The table below lists mean nearest-neighbour distance, effective electron mass, effective hole mass and band gap for 7 crystals of space group P2_1/c that contain oxygen, calculated with PBE in CP2K 2026.2.

```
crystal,mean nearest-neighbour distance (Å),electron mass (mₑ),hole mass (mₑ),band gap (eV)
CaBHO3,1.424,0.52,3.07,4.944
SnPO3,1.679,1.23,1.57,3.815
SnSiO4,1.835,0.26,1.60,1.579
Ge2O3,1.929,0.93,2.12,1.847
TaNO,2.023,0.85,1.22,1.967
Ca2TaBiO6,2.120,0.57,0.87,0.686
Sn2O3,2.122,1.05,1.89,1.201
```

The data indicate that a smaller band gap is usually found alongside a larger mean nearest-neighbour distance. Compared with SnSiO4, TaNO has a larger mean nearest-neighbour distance, 2.023 Å against 1.835 Å. Its band gap, however, is larger: 1.967 eV against 1.579 eV. Among these crystals the mean nearest-neighbour distance is largest for Sn2O3 (2.122 Å) and smallest for CaBHO3 (1.424 Å). Band gaps calculated with PBE are usually smaller than measured ones.